The bulk modulus and maximum zone-centre phonon frequency without LO shift of 11 crystals of four elements follow. They were calculated with SevenNet 0.13.0, using SevenNet-0.

```
crystal	structure	bulk modulus (GPa)	max. phonon at Γ, no LO shift (cm⁻¹)
AlGa2PN2	I-4m2	108.80	540
Zn3CdHgS5	R3m	60.53	303
Ba2LaVO6	C2/m	120.14	710
AlInCu2O4	R-3m	138.55	741
Zr2Ti2VN5	R-3m	224.18	535
KLaHf2O6	Pmm2	143.99	748
Hf2Ti2VN5	R3m	256.59	538
Co2Pt2Si3Ge	Pm	161.82	330
Sc6InBiN8	C2/m	206.02	563
Al7Sb2As2P3	R3m	66.32	417
NiPd2IrGe2	P2_1/m	143.43	247
```

The highest bulk modulus belongs to Hf2Ti2VN5, at 256.59 GPa. The lowest bulk modulus belongs to Zn3CdHgS5, at 60.53 GPa. Sorting by bulk modulus gives no clear order in the maximum zone-centre phonon frequency without LO shift. A close bulk modulus does not imply a close maximum zone-centre phonon frequency without LO shift. For KLaHf2O6 the values are 143.99 GPa and 748 cm⁻¹. For NiPd2IrGe2 they are 143.43 GPa and 247 cm⁻¹.